**Elastic constant C44 and estimated Vickers hardness of crystals that contain boron**

The table listed the elastic constant C44 and estimated Vickers hardness of 6 crystals that contain boron, calculated with r2SCAN+D3(BJ) in GPAW 26.7.0.

```
crystal           C44 (GPa)  estimated Vickers hardness (GPa)
BP (zinc blende)      201.3                                27
BP (wurtzite)         145.5                                27
GaBP2 (P-4m2)         105.4                                13
AlBP2 (R3m)            68.1                                12
AlBAs2 (R3m)           57.7                                10
Al3BAs2P2 (P3m1)       42.4                                 8
```

A higher estimated Vickers hardness mostly went together with a higher elastic constant C44. Divided into the 3 crystals that contain aluminium and the remaining ones, the table gave mean values of estimated Vickers hardness of 10 GPa and 22 GPa.